Table of net spin moments per atom for crystals of three elements

We calculated the net spin moments per atom of 17 crystals of three elements with r2SCAN, using GPAW, and list them in the following table. The geometries come from a prior relaxation with PBEsol. The listed mean atomic mass derives from composition alone, not from the calculations.

\begin{tabular}{lrrr}
\hline
crystal & structure & net moment per atom (μB) & mean atomic mass (u) \\
\hline
Mn3FeIr12 & Im-3m & 0.648 & 157.96 \\
CaMnBi2 & P4/nmm & 0.000 & 128.24 \\
MnCdTe2 & Cm & 0.000 & 105.64 \\
KFeTe2 & C2/c & 0.000 & 87.54 \\
MgMn3Te4 & P-4m2 & 0.000 & 87.44 \\
MnFe2Pd3 & Pmmm & 1.867 & 80.98 \\
CaTaFe4 & F-43m & 1.141 & 74.07 \\
MgMn3Se4 & P-4m2 & 0.000 & 63.13 \\
VGaCo2 & Pm-3m & 0.500 & 59.63 \\
Mn2AsP & Pmc2\_1 & 0.895 & 53.94 \\
Mn3Hg2O8 & C2/m & 0.692 & 53.38 \\
RbNiCl3 & P6\_3/mmc & 0.400 & 50.10 \\
Al3Co4Ge & Pmmm & 0.227 & 48.66 \\
CrCuS2 & R3m & 0.750 & 44.92 \\
SrFeO2 & P4/mmm & 0.869 & 43.87 \\
MgMn3S4 & P-4m2 & 0.000 & 39.67 \\
Al2FeB6 & C2/m & 0.278 & 19.41 \\
\hline
\end{tabular}

The table shows no clear relation between net spin moment per atom and mean atomic mass. A mean net spin moment per atom of 0.000 μB holds for the 3 crystals that contain magnesium, compared with 0.591 μB for the remaining ones.